Here we turn to 8 crystals of space group Pm. Their mean nearest-neighbour distance, formation energy and density, as listed in the table, come from calculations with MACE-MPA-0 performed in MACE. Unlike the other columns, the mean atomic mass requires no calculation, since it is fixed by the formula.

| crystal | mean nearest-neighbour distance (Å) | mean atomic mass (u) | formation energy (eV/atom) | density (g/cm³) |
|---|---|---|---|---|
| Si7Ge | 2.37 | 33.65 | 0.005 | 2.692 |
| Al3GaAs2P2 | 2.41 | 45.31 | −0.510 | 3.394 |
| Y3Al3Ga2N8 | 1.98 | 37.45 | −1.109 | 4.602 |
| Ga6SbAs2P3 | 2.42 | 65.24 | −0.335 | 4.692 |
| Sn2TeS | 2.76 | 99.27 | −0.340 | 5.324 |
| ZrTiNb2O8 | 2.04 | 37.74 | −2.905 | 5.658 |
| BaCaSn2O6 | 2.18 | 51.08 | −2.289 | 5.975 |
| CoNi2IrSi4 | 2.32 | 60.11 | −0.559 | 7.881 |

Crystals with a larger mean nearest-neighbour distance tend to have a higher formation energy as well. Counter to this trend, the mean nearest-neighbour distance of Sn2TeS (2.76 Å) is larger than that of Si7Ge (2.37 Å), and yet the formation energy of Sn2TeS (−0.340 eV/atom) is lower than that of Si7Ge (0.005 eV/atom). Of the crystals listed, Sn2TeS has the largest mean nearest-neighbour distance, at 2.76 Å, and Y3Al3Ga2N8 the smallest, at 1.98 Å.